For 11 crystals that contain magnesium, the entropy at 298 K and formation energy were calculated with PET-OMAD-S using UPET, and the results are collected in the following table.

```
crystal         structure  entropy at 298 K (J/(K·mol of atoms))  formation energy (eV/atom)
Y3MgTl2             P-3m1                                   43.9                     -0.4044
MgCdTe2              P3m1                                   43.5                     -0.6005
SrMg2            P6_3/mmc                                   39.9                     -0.1081
Mg6BiSb3               Cm                                   39.0                     -0.3462
Ba2Mg4Sb3As            Cm                                   38.7                     -0.8085
Mg2Pb        antifluorite                                   38.2                     -0.1123
Na4MgZn3As4         I-42m                                   36.6                     -0.4572
Mg5Se4S              Immm                                   32.6                     -1.3048
Mg2HgS3              P3m1                                   32.5                     -1.0042
MgCdS2               P3m1                                   31.7                     -1.0277
MgS             rock salt                                   25.4                     -1.4982
```

- Of all the entries, MgS shows the lowest entropy at 298 K and Y3MgTl2 the highest, with values of 25.4 J/(K·mol of atoms) and 43.9 J/(K·mol of atoms) respectively.
- In general, the formation energy is higher where the entropy at 298 K is higher, with some exceptions.
- A case that does not fit is that of MgCdTe2 and Mg2Pb. The entropy at 298 K is 43.5 J/(K·mol of atoms) for MgCdTe2 and 38.2 J/(K·mol of atoms) for Mg2Pb, and the formation energy is -0.6005 eV/atom and -0.1123 eV/atom, so the crystal with the higher entropy at 298 K here has the lower formation energy.
- Likewise, Y3MgTl2 has a higher entropy at 298 K than SrMg2 (43.9 J/(K·mol of atoms) and 39.9 J/(K·mol of atoms), respectively), and yet its formation energy is lower, with -0.4044 eV/atom compared with -0.1081 eV/atom.
- Although Ba2Mg4Sb3As and Mg2Pb are almost equal in entropy at 298 K, at 38.7 J/(K·mol of atoms) and 38.2 J/(K·mol of atoms), their formation energy differs markedly: -0.8085 eV/atom against -0.1123 eV/atom.
- If the table is divided into the 4 crystals that contain sulfur and the others, the mean entropy at 298 K of the two groups is 30.6 J/(K·mol of atoms) and 40.0 J/(K·mol of atoms) respectively.